### Computed density of states near the Fermi level, work function and surface energy for a set of films with (110) faces

For 8 films with (110) faces, the density of states near the Fermi level, work function and surface energy were computed with PBEsol. The program used was VASP. The table summarises the results.

```
crystal,crystal structure,film,DOS within 0.2 eV of the Fermi level (states/eV per atom),work function (eV),surface energy (J/m²)
Pd(110),fcc,6.8 Å,2.26,4.84,2.0
Ga2Pt(110),antifluorite,10.5 Å,0.40,4.61,1.2
TiVC2(110),P4/mmm,8.4 Å,0.32,4.18,1.5
HfCu(110),CsCl type,6.8 Å,1.37,4.11,1.9
Zr2CuPt(110),P4/mmm,7.0 Å,1.22,3.90,1.8
LiMgSn(110),half-Heusler,4.5 Å,0.80,3.44,0.5
LiZn(110),CsCl type,12.9 Å,0.40,3.39,0.7
Cs(110),fcc,8.1 Å,1.19,2.05,0.1
```

There is a general tendency for the work function to be larger where the surface energy is higher. Not every crystal fits this picture. For HfCu(110) the surface energy is 1.9 J/m², which is higher than the 1.2 J/m² of Ga2Pt(110), but for Ga2Pt(110) the work function is 4.61 eV, and that of HfCu(110), 4.11 eV, is smaller. The work function ranges from 2.05 eV for Cs(110) to 4.84 eV for Pd(110).